This brief records the distance to the site's neighbours, change in volume per atom and substitution energy calculated for 10 point defects in crystals that contain niobium. All values came from PET-OMat-S calculations run in UPET 0.3.1.

\begin{tabular}{lrrrrr}
\hline
crystal & crystal structure & defect & mean distance to neighbours (Å) & change in volume (\%) & substitution energy (eV) \\
\hline
Ti5Nb & P6/mmm & Sc-doped, cell of 36 atoms & 3.04 & 0.79 & 0.3 \\
NbAl10W & P312 & Hg-doped, cell of 48 atoms & 2.88 & 1.24 & 1.8 \\
Ta7Nb & Im-3m & Ti-doped, cell of 32 atoms & 2.87 & -0.20 & 0.2 \\
Nb3S4 & P6\_3/m & P-doped, cell of 28 atoms & 2.57 & -0.09 & 0.4 \\
LiNbO3 & R3c & Sn-doped, cell of 40 atoms & 2.41 & 5.09 & 3.6 \\
ScNbO4 & P2/c & Ca-doped, cell of 24 atoms & 2.32 & 3.01 & 3.4 \\
Nb4C3 & R-3m & N-doped, cell of 28 atoms & 2.29 & -0.19 & -1.2 \\
Nb2AlC & R-3m & B-doped, cell of 28 atoms & 2.22 & 0.54 & 0.3 \\
Hf2TiNbN4 & P2/m & Ta-doped, cell of 32 atoms & 2.20 & -0.48 & 1.8 \\
LaNbSi2O8 & I-4m2 & In-doped, cell of 36 atoms & 2.01 & 4.66 & 6.4 \\
\hline
\end{tabular}

The substitution energy was highest for In-doped LaNbSi2O8, with 6.4 eV, and lowest for N-doped Nb4C3, with -1.2 eV. Crystals with a larger change in volume per atom mostly had a higher substitution energy as well. Sc-doped Ti5Nb and Ta-doped Hf2TiNbN4 went against this tendency. Sc-doped Ti5Nb had the larger change in volume per atom (0.79 % against -0.48 %), yet its substitution energy (0.3 eV) was lower than that of Ta-doped Hf2TiNbN4 (1.8 eV).

The defects were neutral, and their energies refer to atoms exchanged with the pure elements.